Below are the minimum direct gaps of 13 crystals that contain tin. They come from TASK calculations in GPAW. The structures come from an earlier relaxation with r2SCAN. The mean atomic mass comes from the chemical formula, not from the calculations.

| crystal | structure | mean atomic mass (u) | minimum direct gap (eV) |
|---|---|---|---|
| Ga2CdSnAs4 | I-42m | 83.8 | 0.71 |
| MnSnO3 | R-3 | 44.3 | 1.95 |
| Si2Ge4SnPb | I-4 | 84.1 | 0.62 |
| MgAg2SnTe4 | I-42m | 108.6 | 0.82 |
| SiSn2 | P3m1 | 88.5 | 0.18 |
| Cu2HgSnS4 | I-42m | 71.8 | 0.34 |
| HfTiSn2S8 | C2/m | 60.0 | 0.89 |
| Sr6SnO8 | Fm-3m | 51.5 | 4.66 |
| Be2GeSnSb4 | I-4 | 87.1 | 0.82 |
| Ge5SnTeSe5 | P3m1 | 83.7 | 0.98 |
| Hf2SnPbO6 | Amm2 | 77.9 | 3.74 |
| SiGeSn2O8 | I-4m2 | 38.8 | 3.42 |
| SnO2 | Fd-3m | 50.2 | 3.61 |

The minimum direct gap is largest for Sr6SnO8, at 4.66 eV, and smallest for SiSn2, at 0.18 eV. Mean atomic mass and minimum direct gap mostly run in opposite directions. A higher mean atomic mass usually comes with a smaller minimum direct gap. An exception is MgAg2SnTe4. Its mean atomic mass of 108.6 u is higher than the 71.8 u of Cu2HgSnS4. Its minimum direct gap of 0.82 eV is larger than the 0.34 eV of Cu2HgSnS4. On average, the minimum direct gap is 3.48 eV for the 5 crystals that contain oxygen. For the rest, it is 0.67 eV.